**Calculated values of densities of states near the Fermi level for crystals that contain iridium**

The densities of states near the Fermi level shown in the table for 17 crystals that contain iridium are not measured but computed, using LDA as implemented in SIESTA. It should be kept in mind that the geometries come from a prior relaxation with PBEsol. The mean atomic mass given in the table is not a result of the calculations but follows directly from the chemical formula.

```json
[
  {"crystal": "NiIrSi4 (R-3m)", "mean atomic mass (u)": 61, "DOS within 0.2 eV of the Fermi level (states/eV per atom)": 0.225},
  {"crystal": "Ni2PdIrSi2Ge2 (Pm)", "mean atomic mass (u)": 77, "DOS within 0.2 eV of the Fermi level (states/eV per atom)": 0.303},
  {"crystal": "Al3CoPtIr (P4mm)", "mean atomic mass (u)": 88, "DOS within 0.2 eV of the Fermi level (states/eV per atom)": 0.385},
  {"crystal": "Al2CoIr (Heusler)", "mean atomic mass (u)": 76, "DOS within 0.2 eV of the Fermi level (states/eV per atom)": 0.402},
  {"crystal": "Al4NiRh2Ir (Pmm2)", "mean atomic mass (u)": 71, "DOS within 0.2 eV of the Fermi level (states/eV per atom)": 0.405},
  {"crystal": "MnAl5Co2PtIr (Pm)", "mean atomic mass (u)": 70, "DOS within 0.2 eV of the Fermi level (states/eV per atom)": 0.460},
  {"crystal": "IrO2 (rutile)", "mean atomic mass (u)": 75, "DOS within 0.2 eV of the Fermi level (states/eV per atom)": 0.479},
  {"crystal": "NiPd2IrGe2 (P-6m2)", "mean atomic mass (u)": 102, "DOS within 0.2 eV of the Fermi level (states/eV per atom)": 0.491},
  {"crystal": "Co2IrSi3 (P4/mmm)", "mean atomic mass (u)": 66, "DOS within 0.2 eV of the Fermi level (states/eV per atom)": 0.680},
  {"crystal": "Ti2Ta2NiIr5 (P4mm)", "mean atomic mass (u)": 148, "DOS within 0.2 eV of the Fermi level (states/eV per atom)": 0.888},
  {"crystal": "Cu2RhIr (P3m1)", "mean atomic mass (u)": 106, "DOS within 0.2 eV of the Fermi level (states/eV per atom)": 0.921},
  {"crystal": "RhIr3 (C2/m)", "mean atomic mass (u)": 170, "DOS within 0.2 eV of the Fermi level (states/eV per atom)": 0.968},
  {"crystal": "SrIr2 (cubic Laves)", "mean atomic mass (u)": 157, "DOS within 0.2 eV of the Fermi level (states/eV per atom)": 1.049},
  {"crystal": "Zr2Ir (I4/mcm)", "mean atomic mass (u)": 125, "DOS within 0.2 eV of the Fermi level (states/eV per atom)": 1.187},
  {"crystal": "Ti6AuIr (Pm-3)", "mean atomic mass (u)": 85, "DOS within 0.2 eV of the Fermi level (states/eV per atom)": 1.240},
  {"crystal": "NiIrRu (I4mm)", "mean atomic mass (u)": 117, "DOS within 0.2 eV of the Fermi level (states/eV per atom)": 1.308},
  {"crystal": "CuIr2 (I4/mcm)", "mean atomic mass (u)": 149, "DOS within 0.2 eV of the Fermi level (states/eV per atom)": 1.403}
]
```

On the whole, the density of states near the Fermi level and the mean atomic mass rise together: where the density of states near the Fermi level is higher, the mean atomic mass is mostly higher too, with some exceptions. Co2IrSi3 and Al3CoPtIr run against this tendency. Co2IrSi3 has the higher density of states near the Fermi level (0.680 states/eV per atom against 0.385 states/eV per atom), while its mean atomic mass of 66 u is lower than the 88 u of Al3CoPtIr.